# Computed volume per atom and density of crystals with the antifluorite structure

VASP was used to compute the volume per atom and density of 9 crystals with the antifluorite structure with PBE. The table collects the results. The mean atomic mass is not a calculated result. It follows directly from each formula.

```json
[
  {"crystal": "Li2F", "volume per atom (Å³)": 12.82, "density (g/cm³)": 1.4, "mean atomic mass (u)": 11.0},
  {"crystal": "Li2Se", "volume per atom (Å³)": 18.09, "density (g/cm³)": 2.8, "mean atomic mass (u)": 31.0},
  {"crystal": "Be2Se", "volume per atom (Å³)": 15.39, "density (g/cm³)": 3.5, "mean atomic mass (u)": 32.3},
  {"crystal": "Mn2C", "volume per atom (Å³)": 9.84, "density (g/cm³)": 6.9, "mean atomic mass (u)": 40.6},
  {"crystal": "Ti2Al", "volume per atom (Å³)": 19.68, "density (g/cm³)": 3.5, "mean atomic mass (u)": 40.9},
  {"crystal": "Ca2Sc", "volume per atom (Å³)": 43.54, "density (g/cm³)": 1.6, "mean atomic mass (u)": 41.7},
  {"crystal": "Sr2Ca", "volume per atom (Å³)": 62.79, "density (g/cm³)": 1.9, "mean atomic mass (u)": 71.8},
  {"crystal": "Rb2Ag", "volume per atom (Å³)": 56.58, "density (g/cm³)": 2.7, "mean atomic mass (u)": 92.9},
  {"crystal": "Ta2Mo", "volume per atom (Å³)": 20.48, "density (g/cm³)": 12.4, "mean atomic mass (u)": 152.6}
]
```

Sort the crystals by mean atomic mass, and the volume per atom mostly climbs along with it. The tendency does not hold for Mn2C and Li2Se. With 40.6 u against 31.0 u, Mn2C has the higher mean atomic mass, but with 9.84 Å³ against 18.09 Å³, its volume per atom is smaller. Similar mean atomic mass does not mean similar volume per atom. Ti2Al and Ca2Sc show this, with a mean atomic mass of 40.9 u and 41.7 u but a volume per atom of 19.68 Å³ and 43.54 Å³. Sr2Ca has the largest volume per atom in the table, at 62.79 Å³. Mn2C has the smallest, at 9.84 Å³.